The table lists the band gap and mean nearest-neighbour distance of 9 crystals that contain lithium, calculated with PBEsol in Quantum ESPRESSO.

```
crystal        structure  band gap (eV)  mean nearest-neighbour distance (Å)
Na3LiF4            Pm-3m          6.461                                2.266
Ba2LiReO6          Fm-3m          1.944                                2.107
Li2CrCoO4           C2/m          0.721                                1.960
Li2IrReO6             R3          0.172                                1.913
Li6TeC             P-6m2          0.000                                2.230
Li4Fe3CoSe8         R-3m          0.000                                2.469
LiNi3H4            Pm-3m          0.000                                1.828
LiInTe2             P3m1          0.000                                2.712
Li2TaNb3In2N8       C222          0.000                                2.137
```

With 2.712 Å, the mean nearest-neighbour distance of LiInTe2 is the largest in the table. The mean nearest-neighbour distance of LiNi3H4, 1.828 Å, is the smallest. No clear connection between the mean nearest-neighbour distance and the band gap can be read from this table.